**Crystals with the zinc-blende structure: minimum direct gaps**

For 16 crystals with the zinc-blende structure, the minimum direct gaps were calculated with PBE, using FLEUR, and are given in the following table. Structural relaxation preceded the calculations and was carried out with PBEsol. No calculation enters the mean atomic mass, which is given by the formula of each crystal.

| crystal | mean atomic mass (u) | minimum direct gap (eV) |
|---|---|---|
| BP | 20.89 | 3.4 |
| SiSn | 73.40 | 0.7 |
| AgCl | 71.66 | 1.2 |
| LiBr | 43.42 | 5.0 |
| CdSe | 95.69 | 0.6 |
| MgTe | 75.95 | 2.5 |
| ScN | 29.48 | 2.4 |
| AlP | 28.98 | 3.2 |
| MgO | 20.15 | 3.6 |
| GaP | 50.35 | 1.9 |
| BAs | 42.87 | 3.3 |
| CuCl | 49.50 | 0.7 |
| TiGe | 60.25 | 0.2 |
| AlN | 20.49 | 4.1 |
| AgBr | 93.89 | 1.0 |
| PbSe | 143.09 | 1.1 |

The mean atomic mass and the minimum direct gap tend to move in opposite directions across the table. An exception is MgTe compared with CuCl. Although MgTe has the higher mean atomic mass, 75.95 u against 49.50 u, its minimum direct gap of 2.5 eV is larger than the 0.7 eV of CuCl. For BP 3.4 eV, AlP 3.2 eV, GaP 1.9 eV, in which one element moves down its group, each step brings a decrease in minimum direct gap. Of all crystals listed, LiBr has the largest minimum direct gap (5.0 eV) and TiGe the smallest (0.2 eV).